# Data memo: effective hole mass, effective electron mass and minimum direct gap of crystals that contain zinc

Calculations with GLLB-SC in GPAW gave the effective hole mass, effective electron mass and minimum direct gap shown below for 9 crystals that contain zinc. The geometries used here come from an earlier relaxation with PBE.

```
crystal     structure  hole mass (mₑ)  electron mass (mₑ)  minimum direct gap (eV)
ZnS            P6_3mc           0.446               0.198                     3.47
Mg2Zn2SeS3       P3m1           0.486               0.231                     3.11
Zn2SeS          P-4m2           0.333               0.149                     2.63
ZnGeH6           Imma           0.464               0.344                     2.44
Zn5PbSe6         P3m1           0.516               0.861                     2.03
Zn2As3I          C2/c           0.491               0.257                     1.80
Zn2TeS          P-4m2           0.269               0.141                     1.69
ZnCd2Se3        I-4m2           0.236               0.096                     1.42
Zn4HgTe5         Imm2           0.171               0.066                     1.04
```

The effective electron mass is largest for Zn5PbSe6, at 0.861 mₑ, and smallest for Zn4HgTe5, at 0.066 mₑ. Most crystals with a larger effective hole mass also show a larger effective electron mass. Compare Mg2Zn2SeS3 and ZnGeH6. The effective hole mass is 0.486 mₑ for Mg2Zn2SeS3 and 0.464 mₑ for ZnGeH6, and the effective electron mass is 0.231 mₑ for Mg2Zn2SeS3 and 0.344 mₑ for ZnGeH6. The crystal with the larger effective hole mass thus has the smaller effective electron mass, against the tendency.